Calculated band gap and volume per atom of crystals of space group P-43m that contain selenium

This section reports the band gap and volume per atom of 14 crystals of space group P-43m that contain selenium. The values were calculated with VASP 6.6.1, using PBEsol. The column of mean atomic mass is given for reference and follows from the formula alone.

```
crystal	mean atomic mass (u)	band gap (eV)	volume per atom (Å³)
MgZn3Se4	67.0	1.47	23.311
Pr3BePSe4	86.5	0.00	26.430
Na3LuCdSe4	74.7	0.95	28.002
Cu3SbSe4	78.5	0.00	19.925
Cd4TeSe3	101.8	0.41	29.681
CdHg3Se4	128.8	0.00	28.827
Rb4ZrSe4	83.2	2.63	36.882
Y4Sb2Se3	92.9	0.00	34.761
Be3CdSe4	56.9	2.62	19.540
BeCd3Se4	82.8	1.11	24.923
Cu3AsSe4	72.7	0.00	21.076
Mg4Se3S	45.8	2.61	25.197
Cu3Ag2Se4	80.3	0.00	21.021
MnBe3Se4	49.7	1.10	18.656
```

The volumes per atom range from 18.656 Å³ for MnBe3Se4 to 36.882 Å³ for Rb4ZrSe4. The volumes per atom roughly follow the mean atomic masses, with the larger volumes per atom found mostly among the crystals of higher mean atomic mass. A counterexample is Cu3SbSe4, whose mean atomic mass (78.5 u) is higher than that of Mg4Se3S (45.8 u) but whose volume per atom (19.925 Å³) is smaller than the value for Mg4Se3S (25.197 Å³). Averaged over the 3 crystals that contain copper, the volume per atom is 20.674 Å³. For the remaining crystals the mean is 26.928 Å³.